Table of band gaps for crystals that contain zinc

LDA calculations in Quantum ESPRESSO 7.5 supplied the band gaps of the 12 crystals that contain zinc in the following table. The crystal structures had been relaxed beforehand with HSE06. Mean atomic masses were obtained from the formulae rather than computed.

```
crystal       structure  band gap (eV)  mean atomic mass (u)
ZnTe             P6_422            0.2                  96.5
ZnCu2GeS4         I-42m            0.4                  49.2
ZnCu2GeS4          Ama2            0.3                  49.2
Cu2ZnSnS4           I-4            0.2                  54.9
ZnAg2GeSe2S2       Fmm2            0.0                  72.0
ZnCd4Te4Se          R3m            0.2                 110.4
ZnGeO3              R-3            2.5                  37.2
V2Zn2O7            C2/m            2.3                  31.3
ZnSiN2           Pna2_1            3.4                  30.4
ZnS              P6_3mc            1.8                  48.7
MgZn2CdS4         I-42m            1.8                  49.5
ZnAlNO           Pmc2_1            2.0                  30.6
```

No crystal in the table exceeds ZnSiN2 in band gap (3.4 eV), and none falls below ZnAg2GeSe2S2 (0.0 eV). Sorting the table by mean atomic mass shows the band gap decreasing for the most part. A departure from this is found for ZnCd4Te4Se and ZnAg2GeSe2S2. Although the mean atomic mass of ZnCd4Te4Se is higher (110.4 u versus 72.0 u), its band gap is larger (0.2 eV versus 0.0 eV). For the 3 crystals that contain oxygen, the mean band gap comes to 2.3 eV. The remaining crystals average 0.9 eV. It is common for LDA to give band gaps below the measured values.